### Calculated density of states near the Fermi level, defect formation energy, outward shift of the neighbours and maximum shift of a host atom of zirconium vacancies

This section reports calculated density of states near the Fermi level, defect formation energy, outward shift of the neighbours and maximum shift of a host atom for 13 zirconium vacancies. All values were obtained with PBE as implemented in Quantum ESPRESSO.

| crystal | crystal structure | defect | DOS within 0.4 eV of the Fermi level (states/eV per atom) | defect formation energy (eV) | mean outward shift of neighbours (Å) | max. shift of a host atom (Å) |
|---|---|---|---|---|---|---|
| Zr3TaC4 | R-3m | Zr vacancy (site 2 of 2), cell of 31 atoms | 0.289 | 8.70 | 0.1 | 0.09 |
| Zr2CN | P-3m1 | Zr vacancy (next to 6 C), cell of 35 atoms | 0.300 | 8.44 | 0.1 | 0.13 |
| ZrTaC2 | P4/mmm | Zr vacancy, cell of 31 atoms | 0.269 | 6.53 | 0.0 | 0.05 |
| ZrHfMo4 | F-43m | Zr vacancy, cell of 23 atoms | 0.820 | 5.43 | 0.0 | 0.01 |
| ZrHfCN | R3m | Zr vacancy, cell of 27 atoms | 0.170 | 5.13 | 0.1 | 0.13 |
| Zr3HfCN3 | R3m | Zr vacancy (site 2 of 3), cell of 31 atoms | 0.256 | 4.82 | 0.1 | 0.11 |
| ZrTi2O | Cmmm | Zr vacancy (4-fold site), cell of 31 atoms | 0.834 | 3.02 | 0.1 | 0.08 |
| ZrOs2 | P6_3/mmc | Zr vacancy, cell of 35 atoms | 0.943 | 2.80 | 0.0 | 0.24 |
| ZrTiH2 | P-4m2 | Zr vacancy, cell of 31 atoms | 0.663 | 2.76 | -0.1 | 0.15 |
| Zr10Al6O | P-31m | Zr vacancy (site 3 of 3), cell of 33 atoms | 0.902 | 2.16 | -0.1 | 0.22 |
| ZrHf | WC type | Zr vacancy, cell of 35 atoms | 1.024 | 2.12 | 0.0 | 0.04 |
| Zr | hcp | Zr vacancy, cell of 35 atoms | 1.147 | 2.08 | 0.0 | 0.04 |
| Zr3O | R-3c | Zr vacancy, cell of 31 atoms | 0.721 | 0.93 | 0.1 | 0.08 |

There is a general tendency for the defect formation energy to be lower in crystals with a higher density of states near the Fermi level. One departure from the trend concerns the Zr vacancy in ZrOs2 and the Zr vacancy in Zr3O. With a density of states near the Fermi level of 0.943 states/eV per atom, the Zr vacancy in ZrOs2 lies above the Zr vacancy in Zr3O at 0.721 states/eV per atom, but its defect formation energy, 2.80 eV, is higher than that of the Zr vacancy in Zr3O, 0.93 eV. The defect formation energy ranges from 0.93 eV for the Zr vacancy in Zr3O to 8.70 eV for the Zr vacancy in Zr3TaC4. The defects considered are neutral. Their energies are given relative to the pure elements, with which atoms are exchanged.